## Defect formation energy and maximum shift of a host atom of point defects in crystals that contain tin

Below are 13 point defects in crystals that contain tin. For each, the table gives defect formation energy and maximum shift of a host atom as calculated with PET-OMAD-S in UPET 0.3.1.

```
crystal	crystal structure	defect	defect formation energy (eV)	max. shift of a host atom (Å)
Si3GeSn2	P3m1	Si interstitial, cell of 25 atoms	2.3	1.4
In2Ag9Sn	Cmmm	Sn interstitial, cell of 25 atoms	2.4	1.4
Hf2SnS6	–	Hf vacancy, sheet, cell of 26 atoms	7.1	1.2
Ge2Sn3C	P3m1	Sn vacancy (next to 1 C), cell of 23 atoms	2.0	0.7
Ge3Sn	Pmn2_1	Ge vacancy (site 5 of 6), cell of 31 atoms	1.6	0.5
Cu5AuSn2	Amm2	Sn-on-Cu antisite (site 3 of 3), cell of 32 atoms	1.0	0.5
Si4Ge5Sn	I-4	H interstitial, cell of 41 atoms	0.9	0.5
SnPb2SeS2	P3m1	Pb vacancy (next to 3 S and 3 Se), cell of 23 atoms	1.2	0.3
Si5SnC6	P3m1	Si-on-Sn antisite, cell of 48 atoms	-3.2	0.2
Si3Sn	P-3m1	Si-on-Sn antisite, cell of 32 atoms	-0.5	0.2
SnC	P6_3mc	Cu interstitial, cell of 33 atoms	2.1	0.1
Cu8Ag3AuSn4	Cm	Au-on-Ag antisite (next to 2 Ag, 1 Au, 5 Cu and 4 Sn), cell of 32 atoms	-0.2	0.0
Cu2Ag10Sn3Sb	Pm	Sb-on-Sn antisite (site 3 of 3), cell of 32 atoms	0.3	0.0
```

For defect formation energy, the top value is 7.1 eV, for the Hf vacancy in Hf2SnS6. The bottom value is −3.2 eV, for the Si-on-Sn antisite in Si5SnC6. The defect formation energy follows the maximum shift of a host atom in most cases. A larger maximum shift of a host atom tends to mean a higher defect formation energy. An example that breaks the trend is the H interstitial in Si4Ge5Sn, whose maximum shift of a host atom of 0.5 Å is larger than the 0.1 Å of the Cu interstitial in SnC, but whose defect formation energy of 0.9 eV is lower than the 2.1 eV of the Cu interstitial in SnC.

Neutral defects only. Atoms added or removed come from or go to the pure elements.